Mean nearest-neighbour distance and net spin moment per atom of crystals of space group P3m1, calculated

We calculated mean nearest-neighbour distance and net spin moment per atom for 11 crystals of space group P3m1. The runs used PBEsol in the unnamed plane-wave code. Results are in the table.

```
crystal      mean nearest-neighbour distance (Å)  net moment per atom (μB)
Co3Ni2Ru                                    2.44                       0.9
Fe3Co10Pt                                   2.45                       1.7
Zn5Cd2CuO8                                  2.00                       0.0
CoCu2Ru                                     2.49                       0.3
Fe3Co10Pd                                   2.45                       1.7
FeCo3Si2                                    2.33                       0.6
TiMo3C2N2                                   2.15                       0.1
Mg4Zn3NiO8                                  1.96                       0.1
ZrHfCr2C2N2                                 2.14                       0.4
MgZnCuO3                                    1.95                       0.1
Mn2CdHgS4                                   2.43                       1.2
```

In most cases, a larger net spin moment per atom goes with a larger mean nearest-neighbour distance. Compare Mn2CdHgS4 and CoCu2Ru. Net spin moment per atom: 1.2 μB and 0.3 μB. Mean nearest-neighbour distance: 2.43 Å and 2.49 Å. So Mn2CdHgS4 has the larger net spin moment per atom but the smaller mean nearest-neighbour distance. Mean net spin moment per atom: 1.3 μB for the 3 crystals that contain iron, 0.4 μB for the rest.

These calculations do not show whether all of these crystals can be made. Some exist only on paper.